Listed are 13 crystals with the hcp structure and their density and volume per atom. The calculations used LDA and were carried out in VASP.

```
crystal  density (g/cm³)  volume per atom (Å³)
Hf                 14.20                  20.9
Rh                 12.87                  13.3
Tl                 12.42                  27.3
Pd                 12.40                  14.2
Tc                 11.68                  13.8
Ni                  9.71                  10.0
Mn                  9.07                  10.1
Gd                  9.00                  29.0
In                  7.60                  25.1
Ti                  4.94                  16.1
Si                  3.37                  13.8
B                   2.08                   8.6
Na                  1.15                  33.3
```

Knowing the density of a crystal here says little about its volume per atom. To get the density, divide the mean atomic mass by the volume per atom. If these are in u and Å³, a factor of 1.6605 converts the result to g/cm³.